## The surface energy and mean nearest-neighbour distance of films with (10-10) faces

The table below lists the surface energy and mean nearest-neighbour distance of 6 films with (10-10) faces, calculated with PET-OMAD-S in UPET 0.3.1.

| crystal | crystal structure | film | surface energy (J/m²) | mean nearest-neighbour distance (Å) |
|---|---|---|---|---|
| LiBr(10-10) | wurtzite | 3.6 Å | 0.2 | 2.4257 |
| CuCl(10-10) | wurtzite | 12.9 Å | -0.1 | 2.2434 |
| TaGeC2(10-10) | P6_3mc | 8.4 Å | 1.6 | 1.9694 |
| WN(10-10) | wurtzite | 7.5 Å | 1.5 | 1.9812 |
| HfNbC2(10-10) | R-3m | 5.5 Å | 3.8 | 2.0682 |
| NbCrGe(10-10) | P-62m | 11.6 Å | 2.6 | 2.4908 |

No clear connection between the surface energy and the mean nearest-neighbour distance can be discerned in these data.